Calculations with M11 in VASP provide the minimum direct gaps of the 6 crystals that contain selenium shown in the table below. The crystal structures had been relaxed beforehand with PBEsol. Of the quantities listed, only the mean atomic mass is independent of the calculations, since it is fixed by the formula.

```
crystal  structure  minimum direct gap (eV)  mean atomic mass (u)
Li2Se        Pn-3m                      8.1                    31
Au2Se        Pn-3m                      8.0                   158
Ag2Se        Pn-3m                      7.5                    98
Na2Se        Pn-3m                      6.5                    42
ZnHgSeS       P3m1                      5.6                    94
LiTaSe3        R3c                      5.1                    85
```

No clear relation between the minimum direct gap and the mean atomic mass is evident in this table. Of the crystals listed, Li2Se has the largest minimum direct gap, at 8.1 eV, and LiTaSe3 the smallest minimum direct gap, at 5.1 eV.